So far, 6 crystals of space group Fd-3m have been calculated with PET-OMat-S in UPET, and their minimum optical phonon frequency, maximum zone-centre phonon frequency without LO shift and density are listed in the table.

\begin{tabular}{lrrr}
\hline
crystal & min. optical phonon at Γ (cm⁻¹) & max. phonon at Γ, no LO shift (cm⁻¹) & density (g/cm³) \\
\hline
LiGa & 167 & 347.8 & 4.2 \\
Y2Ti2O7 & -80 & 751.4 & 4.9 \\
MnTe2 & 46 & 226.0 & 6.3 \\
RbRe2O6 & -87 & 613.2 & 6.7 \\
Mg2Re2O7 & -242 & 737.7 & 6.8 \\
AuO2 & -335 & 467.0 & 7.5 \\
\hline
\end{tabular}

At 167 cm⁻¹, the minimum optical phonon frequency of LiGa is the highest in the set, while AuO2 comes lowest with -335 cm⁻¹. With some exceptions, the crystals whose minimum optical phonon frequency is higher show a lower density. The trend does not hold for MnTe2 and Y2Ti2O7. Although MnTe2 has the higher minimum optical phonon frequency (46 cm⁻¹ against -80 cm⁻¹), its density is higher: 6.3 g/cm³ against 4.9 g/cm³. In the phonon table, negative frequencies stand for imaginary ones. Where they appear, the structure is not stable in this form.